For this exercise we take 11 crystals that contain platinum and tabulate their mean nearest-neighbour distance, formation energy and density, values that were calculated with PBEsol using the unnamed plane-wave code. The mean atomic mass in the table is not a result of the calculations but follows directly from the formula.

```
crystal              mean nearest-neighbour distance (Å)  formation energy (eV/atom)  density (g/cm³)  mean atomic mass (u)
Al4Pt (I4/mmm)                                     2.733                      -0.379            6.500                    61
TaAg3Pt (Cm)                                       2.727                      -0.025           14.268                   140
PtRu2W (Heusler)                                   2.662                       0.203           16.621                   145
Hf3PtSi4 (Pm)                                      2.577                      -0.680           10.656                   105
Zr2NiPtGe2 (P-4m2)                                 2.558                      -0.921            9.011                    97
Cu3Pt (P-6m2)                                      2.537                      -0.042           12.760                    96
YPt2Si2 (I4/mmm)                                   2.530                      -1.087           10.589                   107
PdPt3Ge4 (Pm)                                      2.486                      -0.517           12.664                   123
Fe4CoNi2Pt (P4/mmm)                                2.483                      -0.065           10.772                    74
Co2Ni5Pt (P4/mmm)                                  2.462                      -0.007           11.361                    76
Ni7PtSiGe7 (Cm)                                    2.332                      -0.410            8.877                    71
```

The formation energy ranges from -1.087 eV/atom for YPt2Si2 up to 0.203 eV/atom for PtRu2W. Broadly speaking, the crystals with a higher formation energy are also those with a higher density, though the link is a tendency rather than a rule.

Al4Pt and Hf3PtSi4 go against this tendency. Al4Pt has the higher formation energy (-0.379 eV/atom against -0.680 eV/atom), yet its density is lower: 6.500 g/cm³ against 10.656 g/cm³. Among the crystals, 3 contain silicon. Their mean formation energy is -0.726 eV/atom, against -0.219 eV/atom for the others.

Whether every crystal in the list can be made is not something these calculations reveal, and some of them exist only on paper.